# Crystals of space group R3m that contain phosphorus: mean nearest-neighbour distance and maximum zone-centre phonon frequency without LO shift

Here we look at 11 crystals of space group R3m that contain phosphorus. Their mean nearest-neighbour distance and maximum zone-centre phonon frequency without LO shift were calculated with GFN1-xTB, using tblite 0.8.0, and are given in the table.

```json
[
  {"crystal": "AlB3As2P2", "mean nearest-neighbour distance (Å)": 2.0567, "max. phonon at Γ, no LO shift (cm⁻¹)": 730.5},
  {"crystal": "In4SbAs2P", "mean nearest-neighbour distance (Å)": 2.6350, "max. phonon at Γ, no LO shift (cm⁻¹)": 327.2},
  {"crystal": "Al5SbAsP3", "mean nearest-neighbour distance (Å)": 2.3981, "max. phonon at Γ, no LO shift (cm⁻¹)": 421.9},
  {"crystal": "Al7Sb2P5", "mean nearest-neighbour distance (Å)": 2.3954, "max. phonon at Γ, no LO shift (cm⁻¹)": 456.6},
  {"crystal": "Al3In2As3P2", "mean nearest-neighbour distance (Å)": 2.4186, "max. phonon at Γ, no LO shift (cm⁻¹)": 423.7},
  {"crystal": "Ga2In5As6P", "mean nearest-neighbour distance (Å)": 2.5457, "max. phonon at Γ, no LO shift (cm⁻¹)": 348.0},
  {"crystal": "In7Sb2P5", "mean nearest-neighbour distance (Å)": 2.6073, "max. phonon at Γ, no LO shift (cm⁻¹)": 336.9},
  {"crystal": "Al2GaInP4", "mean nearest-neighbour distance (Å)": 2.4143, "max. phonon at Γ, no LO shift (cm⁻¹)": 406.5},
  {"crystal": "Al2Ga3P5", "mean nearest-neighbour distance (Å)": 2.4147, "max. phonon at Γ, no LO shift (cm⁻¹)": 403.9},
  {"crystal": "AlInAsP", "mean nearest-neighbour distance (Å)": 2.4077, "max. phonon at Γ, no LO shift (cm⁻¹)": 384.3},
  {"crystal": "In3BAs2P2", "mean nearest-neighbour distance (Å)": 2.3788, "max. phonon at Γ, no LO shift (cm⁻¹)": 622.1}
]
```

The largest mean nearest-neighbour distance we found belongs to In4SbAs2P, at 2.6350 Å. The smallest belongs to AlB3As2P2, at 2.0567 Å. Crystals with a higher maximum zone-centre phonon frequency without LO shift mostly have a smaller mean nearest-neighbour distance. One case that goes against this is Al3In2As3P2 compared with AlInAsP. With a maximum zone-centre phonon frequency without LO shift of 423.7 cm⁻¹ against 384.3 cm⁻¹, Al3In2As3P2 has the higher maximum zone-centre phonon frequency without LO shift, but its mean nearest-neighbour distance of 2.4186 Å is larger than the 2.4077 Å of AlInAsP.